Crystals of space group C2/c: volume per atom, density and formation energy

The volume per atom, density and formation energy of 9 crystals of space group C2/c are shown below. They were computed with UPET at the PET-MAD-S 1.6 level.

```json
[
  {"crystal": "HfTaWC3", "volume per atom (Å³)": 11.171, "density (g/cm³)": 14.4, "formation energy (eV/atom)": -0.5737},
  {"crystal": "ZrTaNbN3", "volume per atom (Å³)": 11.267, "density (g/cm³)": 10.0, "formation energy (eV/atom)": -1.3859},
  {"crystal": "Hf3NbN4", "volume per atom (Å³)": 11.479, "density (g/cm³)": 12.4, "formation energy (eV/atom)": -1.7567},
  {"crystal": "ScInN2", "volume per atom (Å³)": 11.940, "density (g/cm³)": 6.5, "formation energy (eV/atom)": -1.0629},
  {"crystal": "HfZn3AlGa2", "volume per atom (Å³)": 17.798, "density (g/cm³)": 7.2, "formation energy (eV/atom)": -0.1681},
  {"crystal": "BaN2", "volume per atom (Å³)": 18.158, "density (g/cm³)": 5.0, "formation energy (eV/atom)": -0.7159},
  {"crystal": "SiGe", "volume per atom (Å³)": 21.395, "density (g/cm³)": 3.9, "formation energy (eV/atom)": -0.0012},
  {"crystal": "Zn2As3I", "volume per atom (Å³)": 23.660, "density (g/cm³)": 5.6, "formation energy (eV/atom)": -0.3192},
  {"crystal": "Cd2As3I", "volume per atom (Å³)": 27.155, "density (g/cm³)": 5.9, "formation energy (eV/atom)": -0.3355}
]
```

Of the crystals in the table, HfTaWC3 has the highest density, at 14.4 g/cm³. SiGe has the lowest, at 3.9 g/cm³. Crystals with a higher density mostly have a smaller volume per atom. Cd2As3I goes against this tendency when set beside BaN2. Its density is higher (5.9 g/cm³ against 5.0 g/cm³). Its volume per atom is larger (27.155 Å³ against 18.158 Å³). The higher density of Cd2As3I compared with BaN2 comes from heavier atoms. The mean atomic mass is 96.08 u for Cd2As3I and 55.11 u for BaN2. This outweighs the larger volume per atom of Cd2As3I. The mean density is 11.3 g/cm³ for the 3 crystals that contain hafnium. It is 6.2 g/cm³ for the rest.